## Calculated density of states near the Fermi level, change in volume per atom and distance to the site's neighbours of point defects in crystals that contain silicon

This table holds calculated density of states near the Fermi level, change in volume per atom and distance to the site's neighbours for 13 point defects in crystals that contain silicon. The method was r2SCAN, and the program was GPAW.

```
crystal	crystal structure	defect	DOS within 0.4 eV of the Fermi level (states/eV per atom)	change in volume (%)	mean distance to neighbours (Å)
Si3C	C2/m	As-doped, cell of 32 atoms	0.136	4.384	2.04
Si4GeSn3	P3m1	16.7% In	0.143	-0.108	2.60
Si5C3	Pm	Bi-doped, cell of 32 atoms	0.162	2.196	2.24
CoNi2Si6	Immm	16.7% Ge	0.171	2.708	2.37
NiSi	Pmmn	25% Al	0.203	1.385	2.41
CoSi2	fluorite	Zn-doped, cell of 24 atoms	0.238	2.251	2.45
WSiGe	I4mm	20% In	0.258	4.160	2.77
TiSi2	Fddd	25% Nb	0.271	0.993	2.70
Pd2Si	P-62m	16.7% Ga	0.280	1.141	2.54
NbW2MoSi8	Cmmm	12.5% Ga	0.290	1.797	2.67
Ti2TaSiC2	P3m1	25% Ga	0.334	0.920	2.80
Y2AlSi2	Immm	25% In	0.386	1.925	2.73
TiSi	Cmmm	25% Ge, +1.2% biaxial strain in the (100) plane	0.548	1.387	2.76
```

A larger distance to the site's neighbours usually goes with a higher density of states near the Fermi level in this table. Not all pairs follow the trend. Si4GeSn3 with 16.7% In has a larger distance to the site's neighbours than NiSi with 25% Al (2.60 Å vs. 2.41 Å). Its density of states near the Fermi level is lower, though: 0.143 states/eV per atom vs. 0.203 states/eV per atom. Likewise, WSiGe with 20% In does not follow the tendency when set against NbW2MoSi8 with 12.5% Ga. Its distance to the site's neighbours is 2.77 Å, while NbW2MoSi8 with 12.5% Ga has 2.67 Å. So WSiGe with 20% In has the larger distance to the site's neighbours. Its density of states near the Fermi level of 0.258 states/eV per atom is still lower than the 0.290 states/eV per atom of NbW2MoSi8 with 12.5% Ga. Top of the range in density of states near the Fermi level: TiSi with 25% Ge, 0.548 states/eV per atom. Bottom: As-doped Si3C, 0.136 states/eV per atom.